The lattice parameter c and lattice parameter b tabulated here were calculated for 6 crystals of space group Fmm2 that contain fluorine. The calculations used optB88-vdW and were run in CP2K. The column for mean atomic mass follows from each formula alone and is independent of the calculations.

```
crystal     mean atomic mass (u)   c (Å)   b (Å)
Cs2PtBr3F3                  84.2  10.412  10.574
Cd3BrCl3F2                  62.4  10.786  11.191
Cs2PtH3F3                   57.9   8.893   9.194
Cd3Br3ClF2                  72.3  11.470  11.052
Cs2PtCl3F3                  69.4   9.822  10.258
Cs2PtI3F3                   99.8  11.485  11.070
```

Of the crystals listed, Cs2PtI3F3 has the largest lattice parameter c, at 11.485 Å, and Cs2PtH3F3 the smallest lattice parameter c, at 8.893 Å. The lattice parameter c and the lattice parameter b broadly rise together: entries whose lattice parameter c is larger mostly have a lattice parameter b that is larger too. One departure from the trend involves Cd3Br3ClF2 and Cd3BrCl3F2. The lattice parameter c is 11.470 Å for Cd3Br3ClF2 and 10.786 Å for Cd3BrCl3F2, whereas the lattice parameter b is 11.052 Å and 11.191 Å respectively, so the lattice parameter b of Cd3Br3ClF2 is smaller despite its larger lattice parameter c. In the series Cs2PtCl3F3 9.822 Å, Cs2PtBr3F3 10.412 Å, Cs2PtI3F3 11.485 Å, where one element is swapped for the next one down its group, every step brings a rise in the lattice parameter c.